Log entry: effective hole mass and formation energy of crystals of space group Amm2

For 13 crystals of space group Amm2 we now have effective hole mass and formation energy, calculated at the PBE level in CP2K. They are all in the table.

| crystal | hole mass (mₑ) | formation energy (eV/atom) |
|---|---|---|
| KScTi2O6 | 1.7 | -2.8850 |
| CaHf2SnO6 | 0.7 | -2.9691 |
| NbAlPb2O6 | 0.5 | -2.0615 |
| GaTlTeSe | 0.6 | -0.4686 |
| Zr2TiPb3O9 | 0.6 | -2.3788 |
| RbK5S6 | 2.1 | -0.9712 |
| TiGeO3 | 0.8 | -2.1809 |
| BaZr3Pb2O9 | 1.8 | -2.7451 |
| LaNbPb2O6 | 1.0 | -2.1621 |
| Zr2HfSnO8 | 1.6 | -2.9251 |
| Ba2ZrTiO6 | 1.4 | -3.2008 |
| NaYZr2O6 | 1.7 | -3.1002 |
| Li2NbSbO6 | 2.5 | -1.7883 |

Sorting by formation energy leaves the effective hole mass column without any clear trend. A close match in formation energy doesn't mean a close effective hole mass. Compare CaHf2SnO6 (-2.9691 eV/atom, 0.7 mₑ) with Zr2HfSnO8 (-2.9251 eV/atom, 1.6 mₑ). GaTlTeSe comes out with the highest formation energy, -0.4686 eV/atom. The lowest formation energy belongs to Ba2ZrTiO6, at -3.2008 eV/atom. On average, the formation energy is -2.8700 eV/atom for the 5 crystals that contain zirconium and -1.9358 eV/atom for the others.